### Point defects in crystals that contain hafnium: maximum atomic spin moment and gap between filled and empty levels

This table covers maximum atomic spin moment and gap between filled and empty levels for 9 point defects in crystals that contain hafnium. The numbers come from calculations. They were run in VASP 6.6.1 with r2SCAN.

```
crystal     crystal structure                             defect  max. spin moment of an atom (μB)  gap between filled and empty levels (eV)
Hf2SN2                  P-3m1          V-doped, cell of 30 atoms                              1.05                                      0.00
Zr3Hf3N4O6                 Cm                            11.1% V                              1.03                                      1.02
HfSiO4               I4_1/amd          V-doped, cell of 48 atoms                              0.93                                      0.40
Hf2GeSnO6                   –  Nb-doped, sheet, cell of 30 atoms                              0.65                                      0.00
SrHfO3                   Pnma       Hf vacancy, cell of 39 atoms                              0.62                                      0.00
ZrHfTi2O8                  Pm          N-doped, cell of 24 atoms                              0.57                                      1.28
HfTiO4                 P2_1/m          N-doped, cell of 24 atoms                              0.53                                      1.34
Sr3HfTi2O9              P-3m1         Bi-doped, cell of 30 atoms                              0.22                                      0.18
Zr3HfO8                 P-4m2                            8.33% Y                              0.05                                      0.00
```

In this set, the maximum atomic spin moment does not follow the gap between filled and empty levels in any clear way.